The band gaps of the 6 crystals of space group Pm in the following table are calculated values, obtained with LDA+U as implemented in GPAW. Each structure entered these calculations after a prior relaxation with PBE. The column of mean atomic masses is taken from the formulas and does not come from the calculations.

\begin{tabular}{lrr}
\hline
crystal & mean atomic mass (u) & band gap (eV) \\
\hline
TaNbV2O10 & 38.27 & 1.8 \\
TaV2PO10 & 33.84 & 1.6 \\
TaV2SbO10 & 40.33 & 1.4 \\
HfTiV2O8 & 38.02 & 1.2 \\
BaSrVSbO6 & 49.36 & 0.0 \\
Ba2VSbO6 & 54.34 & 0.0 \\
\hline
\end{tabular}

There is a general tendency for the mean atomic mass to be lower in crystals whose band gap is larger. TaNbV2O10 and TaV2PO10 go against this: TaNbV2O10 has the larger band gap of the two (1.8 eV against 1.6 eV), yet its mean atomic mass is higher (38.27 u against 33.84 u). For the 3 crystals that contain tantalum, the mean band gap comes to 1.6 eV, and for the others to 0.4 eV.